So far, 9 crystals that contain sulfur have been calculated with r2SCAN+D3(BJ)-ATM in the unnamed code, and their band gaps are listed in the table. As input, the calculations used structures previously relaxed with PBE. As for the mean atomic mass, it is given by the formula rather than computed.

| crystal | band gap (eV) | mean atomic mass (u) |
|---|---|---|
| Mg6ZnS7 (R-3m) | 2.4 | 31.1 |
| ZnS (P6_3mc) | 2.6 | 48.7 |
| MgZn3Se2S2 (P3m1) | 2.0 | 55.3 |
| Mg2Zn3SnSe3S3 (P31m) | 1.2 | 58.0 |
| NaSbTeS (Pmm2) | 0.0 | 76.1 |
| In4SeS3 (Pm) | 1.7 | 79.3 |
| Ag2S (Cmcm) | 1.1 | 82.6 |
| In4TeS3 (Pm) | 1.4 | 85.4 |
| ZnHg2SeS2 (P3m1) | 0.0 | 101.6 |

Crystals with a larger band gap mostly have a lower mean atomic mass, though not in every case. The trend does not hold for In4TeS3 and NaSbTeS. Although In4TeS3 has the larger band gap (1.4 eV against 0.0 eV), its mean atomic mass is higher: 85.4 u against 76.1 u.